The table lists volume per atom, elastic constant C44 and Debye temperature for 11 crystals of space group P-3m1. All values were calculated with PET-OMat-S in UPET.

```
crystal       volume per atom (Å³)  C44 (GPa)  elastic Debye temperature (K)
Sr3SeS2                       29.0       35.9                         298.67
Cd2SnTe2Se                    28.3       23.1                         192.59
Ni3CuAu2Sn6                   19.5       47.3                         243.78
Ag2Au3Pd4Sn3                  18.1       13.6                         127.30
Ta2Mo                         17.4       69.8                         263.10
Cu4AgS4                       17.2        9.3                         214.04
Ti2Nb4C3                      14.0       33.5                         422.40
Al3Co2                        13.7       72.3                         545.42
Co3Pd2                        12.8       43.2                         354.26
ZrW2N3                        10.9      150.2                         381.89
ZrCrN2                        10.9      120.4                         643.44
```

The elastic constant C44 and the Debye temperature tend to rise together. Crystals with a higher elastic constant C44 mostly have a higher Debye temperature. Ta2Mo goes against this trend. Its elastic constant C44 is higher than that of Ti2Nb4C3, 69.8 GPa against 33.5 GPa. Yet its Debye temperature is lower, 263.10 K against 422.40 K.

These are calculated crystals. Some have not been made and exist only on paper. The calculations do not show which can be.